# Crystals that contain nickel, with formation energy, mean nearest-neighbour distance and minimum optical phonon frequency

Given below are formation energy, mean nearest-neighbour distance and minimum optical phonon frequency of 16 crystals that contain nickel, as calculated with MACE-MPA-0 using MACE.

```
crystal              formation energy (eV/atom)  mean nearest-neighbour distance (Å)  min. optical phonon at Γ (cm⁻¹)
CoNiMo (I4mm)                             0.076                               2.5359                            118.8
FeCoNi2 (Pmma)                           -0.056                               2.5037                            129.2
ZnInNiBi (P3m1)                          -0.060                               2.5935                             89.0
Fe3CoNiPt (Amm2)                         -0.083                               2.5481                            119.7
NiCu2Pt (C2/m)                           -0.091                               2.5640                             96.4
Fe4Ni3Pt (Cmmm)                          -0.094                               2.5294                            108.7
NbNiSi2Ge2 (F222)                        -0.134                               2.6360                            -33.5
Al7Co2Ni2Cu4 (P3m1)                      -0.154                               2.4290                             65.4
AlNi2AgTe4 (I-42m)                       -0.181                               2.5592                             52.8
MgTiNi2Bi2 (R3m)                         -0.240                               2.6105                             65.4
Fe3NiSi8 (Pmmm)                          -0.338                               2.3219                             68.6
NiPd2IrGe4 (Pm)                          -0.365                               2.4689                             75.0
Co2NiIrSi8 (C2/m)                        -0.468                               2.3270                             80.4
Ti3Co2Ni2Si5 (Pmm2)                      -0.519                               2.3657                             78.5
Hf4NiPt3Ge4 (R3m)                        -0.899                               2.6008                             45.4
La2TiNiS6 (Fm-3m)                        -1.303                               2.4954                           -151.1
```

Of all entries, FeCoNi2 has the highest minimum optical phonon frequency (129.2 cm⁻¹) and La2TiNiS6 the lowest (-151.1 cm⁻¹). A higher formation energy mostly goes with a higher minimum optical phonon frequency here. Against this trend, the minimum optical phonon frequency of NbNiSi2Ge2 (-33.5 cm⁻¹) is lower than that of Ti3Co2Ni2Si5 (78.5 cm⁻¹), even though the formation energy of NbNiSi2Ge2 (-0.134 eV/atom) is higher than that of Ti3Co2Ni2Si5 (-0.519 eV/atom). A further exception is found for Al7Co2Ni2Cu4 and Co2NiIrSi8: Al7Co2Ni2Cu4 has the higher formation energy (-0.154 eV/atom against -0.468 eV/atom), yet its minimum optical phonon frequency is lower than that of Co2NiIrSi8 (65.4 cm⁻¹ against 80.4 cm⁻¹). The 3 crystals that contain titanium have a mean minimum optical phonon frequency of -2.4 cm⁻¹, the others a mean of 78.1 cm⁻¹. Negative frequencies in the table denote imaginary modes. They indicate that the structure is not stable in this form.